Listed here are 15 crystals of three elements together with their density of states near the Fermi level and net spin moment per atom. The calculations used PW91 as implemented in PySCF 2.15.1. The structures used here had earlier been relaxed with PBEsol.

```
crystal                    DOS within 0.2 eV of the Fermi level (states/eV per atom)  net moment per atom (μB)
DyNiSb (half-Heusler)                                                          2.430                     1.691
NbCrPb (P-62m)                                                                 0.776                     0.713
VGe2Sn (P-4m2)                                                                 0.690                     0.241
KErH2 (P-3m1)                                                                  0.643                     0.750
Mn2NCl (P-4m2)                                                                 0.637                     1.350
RuPbO3 (cubic perovskite)                                                      0.578                     0.250
SrRuO3 (cubic perovskite)                                                      0.553                     0.277
Fe2CoNi5 (P4/mmm)                                                              0.545                     1.321
Mn3W3B4 (Amm2)                                                                 0.486                     0.526
Gd2AuBi4 (P-4m2)                                                               0.479                     2.034
Gd2AuSn4 (P-4m2)                                                               0.446                     2.037
NbCrN2 (P4/mmm)                                                                0.443                     0.579
Gd2AuAs4 (P-4m2)                                                               0.443                     2.012
Gd2AuSb4 (P-4m2)                                                               0.441                     2.031
LaCrGe3 (P6_3/mmc)                                                             0.339                     0.268
```

Density of states near the Fermi level ranges from 0.339 states/eV per atom for LaCrGe3 up to 2.430 states/eV per atom for DyNiSb. In this table, net spin moment per atom and density of states near the Fermi level show no clear relation. In Gd2AuAs4 0.443 states/eV per atom, Gd2AuSb4 0.441 states/eV per atom, Gd2AuBi4 0.479 states/eV per atom, only one element changes, going down a group, but the density of states near the Fermi level shows no steady direction.